## A table of effective electron mass, volume per atom and density for crystals of space group P-4m2

Using VASP 6.6.1 with rSCAN, the effective electron mass, volume per atom and density were calculated for 11 crystals of space group P-4m2, and the table below gives the values. Derived from the formula alone, the mean atomic mass is not a calculated result.

| crystal | electron mass (mₑ) | mean atomic mass (u) | volume per atom (Å³) | density (g/cm³) |
|---|---|---|---|---|
| Ta2Fe2BiSb | 0.38 | 134.05 | 17.77 | 12.5 |
| GaAlSb2 | 0.13 | 85.06 | 29.22 | 4.8 |
| CdSnP2 | 0.04 | 73.27 | 25.43 | 4.8 |
| Al2SbAs | 0.18 | 62.66 | 26.06 | 4.0 |
| GaAlAs2 | 0.16 | 61.64 | 22.84 | 4.5 |
| GaInP2 | 0.11 | 61.62 | 22.84 | 4.5 |
| Zr3HfO8 | 0.89 | 48.35 | 11.16 | 7.2 |
| ScInN2 | 0.28 | 46.95 | 15.01 | 5.2 |
| InBP2 | 0.30 | 46.89 | 17.79 | 4.4 |
| GaBP2 | 0.26 | 35.62 | 15.60 | 3.8 |
| TiSiC2 | 0.52 | 24.99 | 11.71 | 3.5 |

In most cases, a crystal with a larger effective electron mass has a smaller volume per atom. Compared with GaInP2, Al2SbAs has the larger effective electron mass (0.18 mₑ against 0.11 mₑ). Even so, its volume per atom is larger: 26.06 Å³ against 22.84 Å³. With 0.89 mₑ, Zr3HfO8 shows the largest effective electron mass of the set, whereas CdSnP2, at 0.04 mₑ, shows the smallest effective electron mass.